The table listed the density, mean nearest-neighbour distance and band gap of 8 crystals that contain phosphorus, calculated with PBEsol in VASP 6.6.1. The mean atomic mass listed for each crystal followed from its formula and was not computed.

```
crystal	structure	density (g/cm³)	mean nearest-neighbour distance (Å)	band gap (eV)	mean atomic mass (u)
Al3In5AsP7	Cm	4.1	2.453	1.18	59.17
GaInP2	I-42d	4.5	2.407	1.12	61.62
NaInPI	R3m	4.5	2.833	0.78	73.92
Al2Ga2Sb3P	Amm2	4.6	2.522	0.00	73.71
Al2In4P3N3	P3m1	4.9	2.188	0.00	54.02
Ga2InSbP2	P3m1	5.0	2.467	0.00	73.00
Ga5InSb2AsP3	Pm	5.0	2.426	0.22	72.90
Ag2PbAsP	P4mm	7.5	2.692	0.00	105.77
```

The table showed a tendency for crystals of higher density to have a smaller band gap. Compared with Al2Ga2Sb3P, Ga5InSb2AsP3 had a higher density, 5.0 g/cm³ against 4.6 g/cm³, but a larger band gap, 0.22 eV against 0.00 eV, contrary to the tendency.